Distance to the site's neighbours and change in volume per atom for a set of titanium-doped crystals that contain sulfur

For 7 titanium-doped crystals that contain sulfur, the distance to the site's neighbours and change in volume per atom were calculated with MACE-MPA-0 in MACE and collected in the table below.

```
crystal,crystal structure,defect,mean distance to neighbours (Å),change in volume (%)
ZnS,P6_3mc,"Ti-doped, cell of 48 atoms",2.3458,-0.07
MgSc2S4,spinel,"Ti-doped, cell of 28 atoms",2.5047,-1.42
VCu3S4,P-43m,"Ti-doped, cell of 32 atoms",2.2875,0.90
Sc2S3,Fddd,"Ti-doped, cell of 40 atoms",2.4862,-1.38
Zr2HfSnS2O6,Fmm2,"Ti-doped, cell of 24 atoms",1.9083,-2.06
Hf2SN2,P-3m1,"Ti-doped, cell of 30 atoms",1.9985,-0.93
ScIn3S6,R3,"Ti-doped, cell of 40 atoms",2.4948,-0.84
```

Ti-doped VCu3S4 came out with the largest change in volume per atom (0.90 %), while Ti-doped Zr2HfSnS2O6 had the smallest (-2.06 %). The table showed no evident trend linking the change in volume per atom to the distance to the site's neighbours.